The following 8 crystals of space group P2_1/m were calculated with PBEsol. The program was GPAW. The table shows their maximum atomic spin moment and volume per atom.

```
crystal    max. spin moment of an atom (μB)  volume per atom (Å³)
FeCo2Pd                                2.60                11.899
HfTiCu3                                0.22                14.426
MnCoB2                                 1.46                 7.860
MnCo2Pd                                1.44                11.515
CrCdO2                                 2.97                14.085
Co2SiGe                                0.31                12.072
Na3MnPCO7                              4.37                11.977
MnWB4                                  0.49                 8.399
```

At the top of the range lies HfTiCu3, with a volume per atom of 14.426 Å³. At the bottom lies MnCoB2, with 7.860 Å³. No clear connection between the maximum atomic spin moment and the volume per atom can be seen here.